Drude plasma energy and minimum optical phonon frequency for a set of crystals of space group P-6m2

The following table gives Drude plasma energy and minimum optical phonon frequency for each of 9 crystals of space group P-6m2, as calculated at the PBE level in VASP.

```
crystal  Drude plasma energy (eV)  min. optical phonon at Γ (cm⁻¹)
ZrWC2                       3.376                            160.1
ZrWSi2                      4.603                            141.9
ZrWGe2                      4.400                            123.5
ZrMoN2                      3.219                            120.5
Al2NiCu                     6.054                            110.5
Cu2AgSn                     7.821                             77.9
Cu2SnBi                     7.365                             77.8
Cu2PdSn                     7.023                             72.1
Al2CuAg                     6.677                             66.9
```

There is a general tendency for the minimum optical phonon frequency to be lower in crystals whose Drude plasma energy is higher. Against this trend, Cu2AgSn has a higher Drude plasma energy than Al2CuAg (7.821 eV versus 6.677 eV), and still the minimum optical phonon frequency of Cu2AgSn is higher: 77.9 cm⁻¹ against 66.9 cm⁻¹. The comparison of ZrWSi2 with ZrMoN2 also runs against the tendency. Although the Drude plasma energy of ZrWSi2 is higher (4.603 eV against 3.219 eV), its minimum optical phonon frequency of 141.9 cm⁻¹ is higher than the 120.5 cm⁻¹ found for ZrMoN2. Among the entries, 4 contain zirconium. Their mean Drude plasma energy is 3.899 eV, compared with 6.988 eV for the rest. Along the series ZrWC2 3.376 eV, ZrWSi2 4.603 eV, ZrWGe2 4.400 eV, the steps down the group do not all shift the Drude plasma energy the same way.